# Films with (110) faces: surface energy, band gap, electron affinity and mean nearest-neighbour distance

Below are 7 films with (110) faces with their surface energy, band gap, electron affinity and mean nearest-neighbour distance. All values come from PBEsol calculations run in Quantum ESPRESSO.

```
crystal     crystal structure    film  surface energy (J/m²)  band gap (eV)  electron affinity (eV)  mean nearest-neighbour distance (Å)
BN(110)           zinc blende   8.9 Å                  3.201          2.231                   4.473                               1.5198
TiO2(110)            P4_2/mnm  16.2 Å                  0.699          1.674                   5.652                               1.8892
In2O3(110)               C2/m   9.5 Å                  1.284          0.958                   5.074                               2.0387
LiCl(110)           rock salt   3.6 Å                  0.283          5.258                   1.736                               2.2868
HgS(110)          zinc blende  14.6 Å                  0.241          0.266                   5.214                               2.5039
MgSe(110)         zinc blende   6.3 Å                  0.529          2.601                   3.360                               2.5184
InP(110)          zinc blende   8.3 Å                  0.680          1.262                   3.969                               2.5211
```

TiO2(110) has the largest electron affinity, at 5.652 eV. LiCl(110) has the smallest, at 1.736 eV. The band gap and the electron affinity tend to move in opposite directions: where the band gap is larger, the electron affinity is usually smaller. TiO2(110) goes against this tendency. Its band gap is larger than that of In2O3(110) (1.674 eV against 0.958 eV), yet its electron affinity is larger (5.652 eV against 5.074 eV).